The following table holds calculated values of the defect formation energy, maximum gap near the Fermi level and maximum shift of a host atom for 12 point defects in crystals that contain indium. The calculations were done with LDA in VASP 6.6.1.

\begin{tabular}{lrrrrr}
\hline
crystal & crystal structure & defect & defect formation energy (eV) & max. gap near the Fermi level (eV) & max. shift of a host atom (Å) \\
\hline
AlGa2In3N6 & P31m & Ga-on-In antisite, cell of 36 atoms & -1.44 & 0.78 & 0.2 \\
ScInCu2O4 & P-3m1 & Sc interstitial, cell of 33 atoms & -0.77 & 0.22 & 0.8 \\
InAlSb2 & P-4m2 & In-on-Al antisite, cell of 32 atoms & 0.11 & 0.52 & 0.1 \\
Ga3InGeO8 & Cm & O interstitial, cell of 27 atoms & 1.01 & 1.43 & 1.0 \\
GaInN2 & P3m1 & N vacancy (next to 1 Ga and 3 In), cell of 35 atoms & 1.91 & 1.25 & 0.2 \\
AlInS3 & P6\_3/mmc & In interstitial, cell of 31 atoms & 2.18 & 0.32 & 1.2 \\
InAlN2 & I-42d & N vacancy, cell of 31 atoms & 3.71 & 1.74 & 0.2 \\
Al2InP3 & I-4m2 & In interstitial, cell of 31 atoms & 4.11 & 0.85 & 1.6 \\
Ga7InN8 & P3m1 & N vacancy (site 3 of 8), cell of 47 atoms & 4.25 & 0.98 & 0.1 \\
MgGaInO4 & R3m & Ga interstitial, cell of 29 atoms & 4.52 & 1.45 & 1.1 \\
ScAlInN3 & P3m1 & In vacancy, cell of 23 atoms & 4.55 & 1.70 & 0.1 \\
GaInO3 & R3c & In vacancy, cell of 39 atoms & 9.25 & 1.91 & 0.2 \\
\hline
\end{tabular}

The highest defect formation energy in the table is found for the In vacancy in GaInO3 (9.25 eV), and the lowest for the Ga-on-In antisite in AlGa2In3N6 (−1.44 eV). The maximum gap near the Fermi level and the defect formation energy broadly rise together: the crystals with a larger maximum gap near the Fermi level mostly have a higher defect formation energy. Against this tendency, the O interstitial in Ga3InGeO8 has a larger maximum gap near the Fermi level than the In interstitial in Al2InP3 (1.43 eV against 0.85 eV) and still a lower defect formation energy (1.01 eV against 4.11 eV). Another case of this kind is given by the Ga-on-In antisite in AlGa2In3N6 and the In interstitial in AlInS3. The maximum gap near the Fermi level of the Ga-on-In antisite in AlGa2In3N6 is larger, at 0.78 eV against 0.32 eV, but the defect formation energy of the Ga-on-In antisite in AlGa2In3N6 is lower, with −1.44 eV compared with 2.18 eV for the In interstitial in AlInS3. The energies listed are for neutral defects, where atoms are exchanged with the pure elements.